Results for the mean nearest-neighbour distance and elastic constant C12 of crystals that contain nitrogen

We calculated the mean nearest-neighbour distance and elastic constant C12 of 14 crystals that contain nitrogen with SevenNet-0, using SevenNet, and collected the results in the table below.

\begin{tabular}{lrrr}
\hline
crystal & structure & mean nearest-neighbour distance (Å) & C12 (GPa) \\
\hline
SrCaNF & R3m & 2.53 & 44.7 \\
AlBSbN & P3m1 & 1.78 & 48.7 \\
Al2Ga4SbN5 & P3m1 & 2.03 & 90.4 \\
InN & wurtzite & 2.18 & 91.4 \\
Hf4CN2 & I4/mmm & 2.25 & 132.1 \\
Si3Ge3N8 & R3 & 1.77 & 141.7 \\
Zr2Ti2VN5 & R-3m & 2.19 & 152.5 \\
TaNbN2 & P3m1 & 1.96 & 155.9 \\
Ta2VN3 & P-6 & 2.06 & 235.2 \\
Zr3HfN4 & P4/mmm & 2.27 & 241.5 \\
CrMo2N & P6\_3/mmc & 2.27 & 290.8 \\
AlW2N3 & P-6m2 & 2.15 & 294.7 \\
TiVMoN3 & P3m1 & 2.07 & 325.6 \\
TaCrN2 & P4/mmm & 2.15 & 424.5 \\
\hline
\end{tabular}

Within this set of crystals, the mean nearest-neighbour distance showed no clear dependence on the elastic constant C12. These results did not indicate whether all listed crystals are accessible in practice, and some of them have been described only on paper.